A computational survey of distance to the site's neighbours and maximum gap near the Fermi level in point defects in crystals that contain lead

The following table summarizes calculated distance to the site's neighbours and maximum gap near the Fermi level for 10 point defects in crystals that contain lead. The calculations employed PBEsol as implemented in Quantum ESPRESSO.

| crystal | crystal structure | defect | mean distance to neighbours (Å) | max. gap near the Fermi level (eV) |
|---|---|---|---|---|
| PbClF | P4/nmm | I-doped, cell of 24 atoms | 3.39 | 2.87 |
| BaPbO3 | I4/mcm | 16.7% F | 2.39 | 0.26 |
| Zr2TiPb3O9 | Pm | 11.1% P | 2.77 | 0.60 |
| Li2Ta2PbO7 | I4/mmm | Zn-doped, cell of 24 atoms | 2.01 | 2.52 |
| Ba2TiPbO6 | Fm-3m | N-doped, cell of 30 atoms | 2.10 | 0.61 |
| AlPbS2F | P4/mmm | 25% O | 1.78 | 0.54 |
| SrHf2PbO6 | I-42m | V-doped, cell of 40 atoms | 1.96 | 1.93 |
| RbPb2I5 | I4/mcm | 10% Se | 3.08 | 1.71 |
| PbO | – | 6.25% Al, sheet | 1.79 | 2.60 |
| Cu2GePbS4 | I-4 | 25% Pt, −1.2% biaxial strain in the (001) plane | 2.45 | 0.40 |

The present results reveal no clear association between maximum gap near the Fermi level and distance to the site's neighbours. The mean distance to the site's neighbours is 2.17 Å for the 6 crystals that contain oxygen and 2.68 Å for all others. With maximum gap near the Fermi level values of 0.60 eV and 0.61 eV, Zr2TiPb3O9 with 11.1% P and N-doped Ba2TiPbO6 are nearly matched, yet their distance to the site's neighbours is 2.77 Å and 2.10 Å, respectively.